Elastic constant C44, minimum optical phonon frequency and Young's modulus of crystals of space group I4/mmm

Below are elastic constant C44, minimum optical phonon frequency and Young's modulus for 10 crystals of space group I4/mmm. All values come from PBEsol calculations run in VASP.

| crystal | C44 (GPa) | min. optical phonon at Γ (cm⁻¹) | Young's modulus (GPa) |
|---|---|---|---|
| ZrTi2CN2 | 170.3 | 215.7 | 454.4 |
| Zr4TaC5 | 172.4 | 111.0 | 453.9 |
| YCo2Si2 | 118.4 | 176.9 | 250.5 |
| YNi2B2C | 63.7 | 137.9 | 208.8 |
| ThAl8Pd4 | 64.4 | 49.7 | 189.8 |
| Nb2Mo | 46.8 | 189.9 | 177.2 |
| LuAu2 | 50.7 | 88.6 | 131.8 |
| ZrAu2 | 68.6 | 106.2 | 101.9 |
| SrCu2Se2 | 14.8 | 81.0 | 63.6 |
| RbO2 | 0.9 | 147.2 | 20.5 |

No crystal in the table exceeds the Young's modulus of ZrTi2CN2, 454.4 GPa, and none falls below that of RbO2, 20.5 GPa. Crystals with higher elastic constants C44 mostly have higher Young's moduli as well.

ZrAu2 and YNi2B2C go against this. ZrAu2 has the higher elastic constant C44 (68.6 GPa against 63.7 GPa), yet its Young's modulus, 101.9 GPa, is lower than that of YNi2B2C, 208.8 GPa. Crystals that contain carbon, 3 in number, average 372.4 GPa in Young's modulus, compared with 133.6 GPa for the rest.